### A table of volume per atom and maximum atomic spin moment for crystals that contain strontium

For 16 crystals that contain strontium, the volume per atom and maximum atomic spin moment were calculated with PBE in VASP, and the results are collected below.

```
crystal      structure  volume per atom (Å³)  max. spin moment of an atom (μB)
Sr2Co5B4          Fmmm                 12.21                              0.00
SrYCo14Ni3         R3m                 12.89                              1.72
Sr3Fe2CoO6      P4/mmm                 13.48                              2.96
Sr3Fe2NiO6      P4/mmm                 13.61                              3.01
SrNi5P3           Cmcm                 13.64                              0.00
SrCrO2          P4/mmm                 13.74                              3.05
SrCoNi4As3        Cmcm                 15.16                              0.00
SrInCo5           R-3m                 15.68                              1.72
Sr3Fe2Ni4P6       Immm                 16.93                              1.16
Sr3V7B2       P6_3/mmc                 18.52                              2.53
SrCoIrAs2       P3_221                 19.53                              0.00
SrNi2Sn2        P4/nmm                 21.16                              0.00
Sr4Ni7Sn9        P-4m2                 22.05                              0.00
Sr4Mn5As5         Amm2                 23.13                              3.75
SrMn4Ga12        Im-3m                 23.43                              1.08
SrTl4Co           Cmcm                 26.47                              1.01
```

The comparison of Sr3Fe2NiO6 with SrNi5P3 shows that a similar volume per atom (13.61 Å³ and 13.64 Å³) does not imply a similar maximum atomic spin moment (3.01 μB and 0.00 μB). In this table, the volume per atom and the maximum atomic spin moment show no clear relation to each other. A mean maximum atomic spin moment of 3.01 μB belongs to the 3 crystals that contain oxygen, and one of 1.00 μB to all the others.